8 crystals of space group Pmn2_1 with their densities of states near the Fermi level, calculated with r2SCAN in VASP. The structures used had been relaxed with PBE. The mean atomic mass is not a calculated result. It follows from the formula.

```
crystal   DOS within 0.2 eV of the Fermi level (states/eV per atom)  mean atomic mass (u)
TaIrSi2                                                       0.354                107.33
PdIrSiGe                                                      0.189                 99.84
CoNiGe2                                                       0.344                 65.72
TiNiSi2                                                       0.340                 40.68
ZrVN                                                          0.569                 52.06
ZnNiB                                                         0.329                 44.96
GaNi2As                                                       0.364                 65.51
TiMoSi2                                                       0.439                 50.00
```

Of all entries, ZrVN has the highest density of states near the Fermi level and PdIrSiGe the lowest density of states near the Fermi level, with 0.569 states/eV per atom and 0.189 states/eV per atom. Between mean atomic mass and density of states near the Fermi level there is no clear trend in these data.